Calculated minimum direct gap, lattice parameter a and density of crystals of space group R-3m that contain sulfur

This page collects minimum direct gap, lattice parameter a and density for 12 crystals of space group R-3m that contain sulfur. All values come from r2SCAN+rVV10 calculations in VASP 6.6.1.

```
crystal      minimum direct gap (eV)  a (Å)  density (g/cm³)
TiS2                            0.63  3.412             2.93
GaS                             2.06  3.589             3.91
HfS2                            2.16  3.624             5.50
ZrS2                            1.85  3.675             3.44
In2S3                           1.38  3.804             4.82
InS                             1.17  3.874             4.61
KLuS2                           3.50  3.936             4.74
NaYS2                           3.49  3.959             3.28
Pb4P2Te2S5                      0.28  4.014             6.64
Pb4As2Te2S5                     0.39  4.076             6.84
Pb4Bi2Te2S5                     0.65  4.229             7.46
Bi2Te2S                         0.56  4.261             7.33
```

At the top of the range for density stands Pb4Bi2Te2S5 with 7.46 g/cm³. At the bottom stands TiS2 with 2.93 g/cm³. The table shows a tendency for lattice parameter a and density to rise together. One departure is seen for NaYS2, whose lattice parameter a of 3.959 Å is larger than the 3.624 Å of HfS2, while its density of 3.28 g/cm³ is lower than the 5.50 g/cm³ of HfS2.